Here we have calculated the mean nearest-neighbour distance, density and formation energy for 7 crystals that contain boron, using SG4 as the method and VASP 6.6.1 as the program, and collected the results in a table.

| crystal | mean nearest-neighbour distance (Å) | density (g/cm³) | formation energy (eV/atom) |
|---|---|---|---|
| Pt2B (Pnnm) | 2.146 | 17.3 | -0.2440 |
| Rh2B (Pnnm) | 2.085 | 10.2 | -0.2659 |
| VWB4 (Pmma) | 1.927 | 9.4 | -0.4861 |
| TaVB4 (Pmma) | 1.937 | 9.0 | -0.7606 |
| TlCu2BSe4 (I-4) | 2.234 | 6.7 | -0.1146 |
| InCu2BSe4 (I-4) | 2.223 | 5.9 | -0.2209 |
| B2SbAs (R3m) | 2.109 | 5.8 | 0.2536 |

Of all the crystals listed, TlCu2BSe4 has the largest mean nearest-neighbour distance (2.234 Å) and VWB4 the smallest (1.927 Å). There is a clear trend between the formation energy and the mean nearest-neighbour distance. On the whole, the crystals with a higher formation energy also show a larger mean nearest-neighbour distance. We should not expect the rule to hold for every pair. For B2SbAs and InCu2BSe4, the formation energy values are 0.2536 eV/atom and -0.2209 eV/atom, so B2SbAs has the higher one, but the mean nearest-neighbour distance values are 2.109 Å and 2.223 Å, and the mean nearest-neighbour distance of B2SbAs is smaller.